For 10 crystals that contain zirconium, the table reports the mean nearest-neighbour distance, formation energy and density, computed at the PBEsol level in VASP. Mean atomic masses are included for reference. They follow from the formula of each crystal.

| crystal | structure | mean nearest-neighbour distance (Å) | mean atomic mass (u) | formation energy (eV/atom) | density (g/cm³) |
|---|---|---|---|---|---|
| ScZrPd4 | F-43m | 2.7607 | 93.6 | -0.61 | 9.258 |
| ZrHf2GeSe8 | R3m | 2.6741 | 96.1 | -0.78 | 7.432 |
| ZrTaMoSi6 | P2 | 2.5573 | 59.6 | -0.58 | 6.810 |
| ZrHfGeN | R3m | 2.3763 | 89.1 | -1.24 | 9.665 |
| Zr3HfCN3 | R3m | 2.2658 | 63.3 | -1.74 | 8.800 |
| Ce3ZrO8 | Pm-3m | 2.2612 | 53.3 | -3.52 | 7.066 |
| Zr2NO | R-3m | 2.2533 | 53.1 | -2.30 | 7.455 |
| Zr4NbN5 | R-3m | 2.2515 | 52.8 | -1.82 | 7.607 |
| ZrTa3C2 | C2/m | 2.1936 | 109.7 | -0.61 | 12.798 |
| ZrSiGeC | P3m1 | 2.0910 | 51.0 | -0.11 | 4.678 |

- The formation energy ranges from -3.52 eV/atom for Ce3ZrO8 to -0.11 eV/atom for ZrSiGeC.
- Within the present data, the mean atomic mass gives little indication of the formation energy.
- A similar mean atomic mass does not imply a similar formation energy: Ce3ZrO8 (53.3 u, -3.52 eV/atom) and Zr4NbN5 (52.8 u, -1.82 eV/atom) are an example.